### Data on crystals of three elements: band gap and density

For 16 crystals of three elements, the band gap and density were calculated with r2SCAN using VASP, and the results are given below. Mean atomic masses come from the formulas, not from the calculations.

| crystal | band gap (eV) | mean atomic mass (u) | density (g/cm³) |
|---|---|---|---|
| AlIn7N8 (P-42m) | 0.3 | 58.9 | 6.6 |
| YAlN2 (P4/nmm) | 0.8 | 36.0 | 5.0 |
| Zr2TlC (P6_3/mmc) | 0.0 | 99.7 | 8.9 |
| Cu2GeS3 (Imm2) | 0.0 | 49.3 | 4.5 |
| Sr2Pd3Pt (R-3m) | 0.0 | 114.9 | 9.5 |
| TiGeO4 (F-43m) | 4.8 | 30.7 | 2.2 |
| LaSc3N4 (P-43m) | 2.5 | 41.2 | 4.2 |
| Hf2GeN4 (Imma) | 1.4 | 69.4 | 9.5 |
| TaFeO4 (P2/c) | 1.4 | 50.1 | 7.6 |
| ZrSi3C4 (Amm2) | 1.2 | 27.9 | 3.9 |
| LiMgP (half-Heusler) | 1.9 | 20.7 | 1.9 |
| Ta3Nb3Al2 (Pmm2) | 0.0 | 109.4 | 10.4 |
| HfTi3O8 (Pm) | 3.4 | 37.5 | 3.5 |
| NiMoSi (half-Heusler) | 0.0 | 60.9 | 7.0 |
| TiNb5N6 (Cmmm) | 0.0 | 49.7 | 7.8 |
| GaIn3As4 (Pm-3m) | 0.0 | 89.2 | 6.7 |

A higher mean atomic mass is, as a rule, accompanied by a higher density. GaIn3As4 and TiNb5N6 go against this tendency. The mean atomic mass of GaIn3As4 is higher (89.2 u against 49.7 u), yet its density is lower: 6.7 g/cm³ against 7.8 g/cm³. GaIn3As4 has the heavier atoms yet is the less dense of the two. Its atoms take up more room, with a volume per atom of 22.056 Å³ against 10.552 Å³ for TiNb5N6. Since density is mean atomic mass divided by volume per atom, this larger volume accounts for the lower density. Ta3Nb3Al2 has the highest density, 10.4 g/cm³, while LiMgP has the lowest, 1.9 g/cm³.